Crystals of space group P4/mmm compared by density and volume per atom

For 18 crystals of space group P4/mmm, the density and volume per atom were computed with LDA, using VASP. The results are given in the table. No calculation was needed for the mean atomic mass, since it follows from the formula.

```
crystal    density (g/cm³)  volume per atom (Å³)  mean atomic mass (u)
Mg2ZrHfO6             5.26                13.077                 41.43
ScSn2BiO6             7.10                13.742                 58.73
Sr2HfTiO6             6.62                12.484                 49.76
NbAl6W                6.08                14.975                 54.83
TiVC2                 5.60                 9.100                 30.71
CsIn4Se3              5.43                31.681                103.64
CaLa                  4.25                34.964                 89.49
Y2SeS                 5.64                21.246                 72.21
AuPd                 16.40                15.362                151.69
WMoSe6                5.45                28.722                 94.20
Li5HfAs2N             4.89                14.227                 41.89
Sr2ZrHfO6             6.60                13.619                 54.09
YScCu2                6.13                17.665                 65.24
In5Sb4As              7.68                24.549                113.61
Al2GaNi9              8.51                10.596                 54.33
CoRh                 11.65                11.530                 80.92
LaYSe2                6.46                24.785                 96.44
Ca2ZrHfO6             5.57                13.292                 44.59
```

- Crystals with a higher mean atomic mass mostly have a larger volume per atom as well, though this is a tendency and not a strict rule.
- The trend does not hold for CoRh and Li5HfAs2N. The mean atomic mass is 80.92 u for CoRh and 41.89 u for Li5HfAs2N, while the volume per atom is 11.530 Å³ and 14.227 Å³ respectively, so the volume per atom of CoRh is smaller.
- Down the group, the volume per atom rises steadily: Mg2ZrHfO6 13.077 Å³, Ca2ZrHfO6 13.292 Å³, Sr2ZrHfO6 13.619 Å³.